For 7 crystals of four elements, mean nearest-neighbour distance and formation energy were calculated with rVV10 in VASP 6.6.1. The table sums up what came out.

\begin{tabular}{lrr}
\hline
crystal & mean nearest-neighbour distance (Å) & formation energy (eV/atom) \\
\hline
Ti2NbSe2S4 (P3m1) & 2.493 & -1.22 \\
NbReMo2S8 (P-6m2) & 2.450 & -0.85 \\
NbVMo2S8 (P-6m2) & 2.440 & -1.01 \\
HfAlRu3N3 (P-6m2) & 2.188 & -0.21 \\
HfPdPbO4 (I4mm) & 2.052 & -1.74 \\
Al2GaInO6 (R3) & 1.928 & -2.50 \\
GaB3P2N2 (Pmm2) & 1.621 & -0.10 \\
\hline
\end{tabular}

Knowing the formation energy of a crystal here tells you little about its mean nearest-neighbour distance. The highest formation energy in the table belongs to GaB3P2N2, at -0.10 eV/atom, and the lowest to Al2GaInO6, at -2.50 eV/atom.